**Calculated density of states near the Fermi level and degree of spin polarisation near the Fermi level of crystals of space group P4mm**

Quantum ESPRESSO 7.5 calculations with LDA provided the density of states near the Fermi level and degree of spin polarisation near the Fermi level of the 7 crystals of space group P4mm in the table. The structures used here had been relaxed previously with a separate method, PBE. Unlike the other columns, the mean atomic mass is obtained directly from the formula and not from the calculations.

```
crystal   mean atomic mass (u)  DOS within 0.2 eV of the Fermi level (states/eV per atom)  degree of spin polarisation (%)
MnFeCoPt                  91.2                                                      0.764                               52
Fe2CoNi                   57.3                                                      1.080                               57
MnFePdPt                 103.1                                                      1.214                               74
MnCoPtRu                 102.5                                                      1.245                                9
MnCoPdPt                 103.8                                                      1.487                               16
CrFe2Ni                   55.6                                                      1.683                                2
MnFeNiPt                  91.1                                                      1.942                                3
```

MnFePdPt has the highest degree of spin polarisation near the Fermi level in the table, 74 %. The lowest value, 2 %, belongs to CrFe2Ni. In general, the degree of spin polarisation near the Fermi level is lower where the density of states near the Fermi level is higher. Contrary to this tendency, the degree of spin polarisation near the Fermi level of MnFePdPt (74 %) is higher than that of MnFeCoPt (52 %), even though the density of states near the Fermi level of MnFePdPt (1.214 states/eV per atom) is higher than that of MnFeCoPt (0.764 states/eV per atom).